Calculated mean nearest-neighbour distance and surface energy of 10 films with (001) faces that contain carbon are collected in the table. All values were obtained with MACE-MPA-0 in MACE.

\begin{tabular}{lrrrr}
\hline
crystal & crystal structure & film & mean nearest-neighbour distance (Å) & surface energy (J/m²) \\
\hline
ZrHf2CN2(001) & I4/mmm & 6.9 Å & 2.259 & 1.4 \\
Hf2TaC3(001) & I4/mmm & 20.6 Å & 2.253 & 2.1 \\
HfTa2C3(001) & I4/mmm & 13.5 Å & 2.191 & 2.1 \\
TaNb2C3(001) & I4/mmm & 6.7 Å & 2.185 & 1.8 \\
TiTa2C3(001) & Immm & 9.4 Å & 2.156 & 3.2 \\
Hf5CN4(001) & I4/m & 4.6 Å & 2.148 & 1.5 \\
Ta2C(001) & Fd-3m & 8.8 Å & 2.145 & 2.6 \\
TiC(001) & rock salt & 13.0 Å & 2.119 & 2.2 \\
Ti2C(001) & Fd-3m & 4.3 Å & 2.059 & 2.0 \\
PaC2(001) & I4/mmm & 12.2 Å & 1.682 & 1.9 \\
\hline
\end{tabular}

Ordering the crystals by mean nearest-neighbour distance does not produce a recognizable trend in the surface energy. The mean nearest-neighbour distance of Hf5CN4(001) (2.148 Å) is close to that of Ta2C(001) (2.145 Å), whereas their surface energy differs clearly, 1.5 J/m² compared with 2.6 J/m².